## Calculated maximum shift of a host atom and maximum gap near the Fermi level of helium interstitials

Below are 8 helium interstitials with their maximum shift of a host atom and maximum gap near the Fermi level. Each value was computed in VASP at the r2SCAN level.

```
crystal	crystal structure	defect	max. shift of a host atom (Å)	max. gap near the Fermi level (eV)
Si15Ge	Amm2	He interstitial, cell of 33 atoms	0.04	0.797
GaIn3P4	P-43m	He interstitial, cell of 33 atoms	0.03	1.271
B	R-3m	He interstitial, cell of 49 atoms	0.05	1.555
Ga4InN5	I-4	He interstitial, cell of 31 atoms	0.05	1.605
MgZnO2	P3m1	He interstitial, cell of 37 atoms	0.03	2.436
Al2Se3	Cc	He interstitial, cell of 31 atoms	0.21	2.525
ZrMnO3	R3c	He interstitial, cell of 41 atoms	0.15	2.761
SiO2	P4_12_12	He interstitial, cell of 25 atoms	0.06	6.536
```

In most cases, where the maximum shift of a host atom is larger, the maximum gap near the Fermi level is larger. The He interstitial in B goes against this. Its maximum shift of a host atom is larger than that of the He interstitial in MgZnO2 (0.05 Å against 0.03 Å). Yet its maximum gap near the Fermi level is smaller (1.555 eV against 2.436 eV). The maximum gap near the Fermi level is largest for the He interstitial in SiO2 and smallest for the He interstitial in Si15Ge. The two values are 6.536 eV and 0.797 eV.